Calculated maximum zone-centre phonon frequency without LO shift and volume per atom of crystals of space group P4/nmm

Here are 13 crystals of space group P4/nmm, each with its maximum zone-centre phonon frequency without LO shift and volume per atom as calculated with PET-OMat-S in UPET.

```
crystal    max. phonon at Γ, no LO shift (cm⁻¹)  volume per atom (Å³)
NbPO5                                   1129.20                12.716
WSiGe                                    386.45                14.567
Co2Sb                                    231.83                14.649
CuBiSeO                                  410.00                17.732
MnInGe                                   227.74                17.806
SrMnP2                                   387.53                19.048
NaCuSe                                   176.49                19.154
CuSn                                     168.09                19.234
SrPdPtAs2                                200.56                20.453
NaAuSe                                   158.15                22.043
NaAgSe                                   157.33                22.377
KCuTe                                    142.79                27.586
LaTeCl                                   225.93                28.798
```

By maximum zone-centre phonon frequency without LO shift, NbPO5 comes out on top with 1129.20 cm⁻¹ and KCuTe at the bottom with 142.79 cm⁻¹. As a rule, a higher maximum zone-centre phonon frequency without LO shift comes with a smaller volume per atom here, with some exceptions. LaTeCl and CuSn go against this. LaTeCl has the higher maximum zone-centre phonon frequency without LO shift (225.93 cm⁻¹ against 168.09 cm⁻¹), yet its volume per atom is larger (28.798 Å³ against 19.234 Å³). MnInGe and LaTeCl are almost level in maximum zone-centre phonon frequency without LO shift, at 227.74 cm⁻¹ and 225.93 cm⁻¹. In volume per atom they are well apart, at 17.806 Å³ and 28.798 Å³.